# Calculated mean nearest-neighbour distance, density of states near the Fermi level and Fermi velocity for crystals of space group P3m1

The table lists mean nearest-neighbour distance, density of states near the Fermi level and Fermi velocity for 6 crystals of space group P3m1, calculated with r2SCAN in GPAW.

\begin{tabular}{lrrr}
\hline
crystal & mean nearest-neighbour distance (Å) & DOS within 0.2 eV of the Fermi level (states/eV per atom) & mean Fermi velocity (×10⁵ m/s) \\
\hline
NbVC & 2.09 & 0.406 & 2.684 \\
Cu2AsCl & 2.38 & 0.406 & 4.646 \\
MnFeNi & 2.38 & 1.187 & 2.941 \\
AlCoAg & 2.57 & 0.385 & 5.279 \\
CuAg & 2.61 & 0.274 & 11.852 \\
PdPtSbI & 2.79 & 0.473 & 4.423 \\
\hline
\end{tabular}

On the whole, Fermi velocity runs against density of states near the Fermi level: the higher the density of states near the Fermi level, the lower the Fermi velocity, with exceptions. One exception: the density of states near the Fermi level of PdPtSbI is higher than that of NbVC, 0.473 states/eV per atom against 0.406 states/eV per atom, yet its Fermi velocity, 4.423 ×10⁵ m/s, is higher than 2.684 ×10⁵ m/s.